What you see in the table are the Young's modulus and Debye temperature of 18 crystals of space group Pm, calculated with MACE-MPA-0 using MACE.

```
crystal       Young's modulus (GPa)  elastic Debye temperature (K)
Hf2WMoO10                        33                         196.69
In3BiAsP                         38                         164.91
Li10PNCl4                        45                         432.77
Ga7InAs8                         74                         271.66
Pt5IrSiGe2                       86                         186.17
CoNi2AuGe4                      112                         288.63
CaHfTiPbO6                      124                         362.34
YScAl2N4                        156                         554.44
Co3Pd3Si2Ge                     163                         371.40
HfCdFe2Re2                      171                         289.11
Ni3IrSi2Ge2                     180                         394.05
CrInH2O4                        196                         608.90
PtIr3Si2Ge2                     212                         331.76
Zr3TaSi4                        260                         500.46
ZrHfTi2Mo2N6                    261                         522.66
CoPtRu6Si8                      270                         497.84
Sc4GaInN6                       270                         653.67
CrCo2NiB4                       316                         688.92
```

Roughly speaking, the crystals that have the higher Debye temperature are also the ones with the higher Young's modulus, though there are exceptions. One pair that breaks the pattern is Li10PNCl4 and HfCdFe2Re2. The Debye temperature of Li10PNCl4 is 432.77 K and that of HfCdFe2Re2 is 289.11 K, yet the Young's modulus of Li10PNCl4, 45 GPa, is lower than the 171 GPa of HfCdFe2Re2. The same thing happens with YScAl2N4 and PtIr3Si2Ge2. YScAl2N4 has a higher Debye temperature than PtIr3Si2Ge2 (554.44 K versus 331.76 K), and still its Young's modulus is lower, 156 GPa compared with 212 GPa.